The table below covers 7 crystals that contain palladium. Its columns give the density of states near the Fermi level and maximum atomic spin moment. None of these values was measured. They come from PBEsol calculations in Quantum ESPRESSO 7.5. The structures used here come from an earlier relaxation with PBE. The mean atomic mass is not a calculated result. It follows from the formula.

| crystal | structure | DOS within 0.2 eV of the Fermi level (states/eV per atom) | mean atomic mass (u) | max. spin moment of an atom (μB) |
|---|---|---|---|---|
| MnFe3Pd2Pt2 | P4mm | 0.69 | 103 | 3.7 |
| MnFe3Ni2Pd2 | P4mm | 0.78 | 69 | 3.5 |
| MnCoPd2 | Pmmm | 0.85 | 82 | 3.7 |
| VPd3 | I4/mmm | 0.99 | 93 | 1.0 |
| Fe2Ni3Pd2Ru | Pmm2 | 1.06 | 75 | 3.1 |
| Ni3Pd2 | R-3m | 1.72 | 78 | 0.8 |
| Ni2Pd | P6_3/mmc | 2.02 | 75 | 0.8 |

The mean maximum atomic spin moment is 3.6 μB for the 3 crystals that contain manganese. It is 1.4 μB for all the others. Compare the maximum atomic spin moment with the density of states near the Fermi level. On the whole, a larger maximum atomic spin moment comes with a lower density of states near the Fermi level. MnCoPd2 and MnFe3Ni2Pd2 break the pattern. MnCoPd2 has the larger maximum atomic spin moment, at 3.7 μB against 3.5 μB. Its density of states near the Fermi level, 0.85 states/eV per atom, is higher than the 0.78 states/eV per atom of MnFe3Ni2Pd2.